This page collects calculated density of states near the Fermi level and work function for 19 films with (110) faces. The calculations were carried out in VASP 6.6.1 at the PBE level. The crystal structures had been relaxed with PBEsol before these calculations.

```
crystal	crystal structure	film	DOS within 0.2 eV of the Fermi level (states/eV per atom)	work function (eV)
ScGe(110)	Cmcm	11.1 Å	0.57	2.485
Li2ScAg2(110)	C2/m	3.5 Å	0.79	2.788
LuAlNiRe(110)	F-43m	8.9 Å	1.03	3.173
Li3Cd(110)	Fm-3m	9.3 Å	0.56	3.286
Li2GaRh(110)	F-43m	4.2 Å	0.45	3.388
Ti2CN(110)	P4/mmm	6.4 Å	0.31	3.452
MoN(110)	I4/mmm	8.0 Å	0.51	3.724
Li2GaPt(110)	F-43m	8.5 Å	0.38	3.841
ScInCu2(110)	Heusler	4.5 Å	0.65	4.002
MgSc2Al(110)	Heusler	9.7 Å	0.96	4.025
TiAl2Ag(110)	P4/mmm	6.1 Å	0.90	4.198
WMoSi4(110)	P4/mmm	9.0 Å	0.45	4.278
Al4Pt(110)	I4/m	4.4 Å	0.57	4.467
TiGaNiRu(110)	P4mm	4.3 Å	0.76	4.538
Al3NiRu(110)	I4mm	8.6 Å	0.44	4.582
AlCo(110)	CsCl type	6.0 Å	0.85	4.805
CoNiSi2(110)	P4/mmm	5.9 Å	0.53	4.821
PdSe2(110)	Pa-3	9.0 Å	0.56	4.851
MoB4(110)	Immm	7.6 Å	0.26	5.003
```

When the density of states near the Fermi level and the work function are compared across the table, no consistent relation is found.